Calculated transverse speed of sound, longitudinal speed of sound and elastic constant C13 of crystals that contain oxygen

Scope: 8 crystals that contain oxygen. Quantities: transverse speed of sound, longitudinal speed of sound and elastic constant C13. Method: PET-OMAD-S, run in UPET 0.3.1.

```json
[
  {"crystal": "BeO (P4_2/mnm)", "transverse speed of sound (km/s)": 6.3, "longitudinal speed of sound (km/s)": 11.017, "C13 (GPa)": 117.82},
  {"crystal": "MgSiO3 (R-3)", "transverse speed of sound (km/s)": 5.8, "longitudinal speed of sound (km/s)": 9.815, "C13 (GPa)": 76.77},
  {"crystal": "TiZnO3 (R-3)", "transverse speed of sound (km/s)": 3.2, "longitudinal speed of sound (km/s)": 6.987, "C13 (GPa)": 114.47},
  {"crystal": "Ba2TiMoO6 (P4/mmm)", "transverse speed of sound (km/s)": 3.9, "longitudinal speed of sound (km/s)": 6.844, "C13 (GPa)": 111.72},
  {"crystal": "Ba2SnO4 (I4/mmm)", "transverse speed of sound (km/s)": 2.8, "longitudinal speed of sound (km/s)": 5.099, "C13 (GPa)": 67.33},
  {"crystal": "La2SO2 (P-3m1)", "transverse speed of sound (km/s)": 2.7, "longitudinal speed of sound (km/s)": 5.080, "C13 (GPa)": 58.13},
  {"crystal": "Ba3In2O5F2 (I4/mmm)", "transverse speed of sound (km/s)": 2.4, "longitudinal speed of sound (km/s)": 4.706, "C13 (GPa)": 60.97},
  {"crystal": "NaNO3 (R-3c)", "transverse speed of sound (km/s)": 2.6, "longitudinal speed of sound (km/s)": 4.638, "C13 (GPa)": 17.33}
]
```

The extremes of elastic constant C13 are 117.82 GPa for BeO and 17.33 GPa for NaNO3. As a rule, the longitudinal speed of sound is higher for the crystals whose elastic constant C13 is higher. Compare TiZnO3 and MgSiO3. The elastic constant C13 is 114.47 GPa for TiZnO3 and 76.77 GPa for MgSiO3, and the longitudinal speed of sound is 6.987 km/s for TiZnO3 and 9.815 km/s for MgSiO3. The crystal with the higher elastic constant C13 thus has the lower longitudinal speed of sound, against the tendency.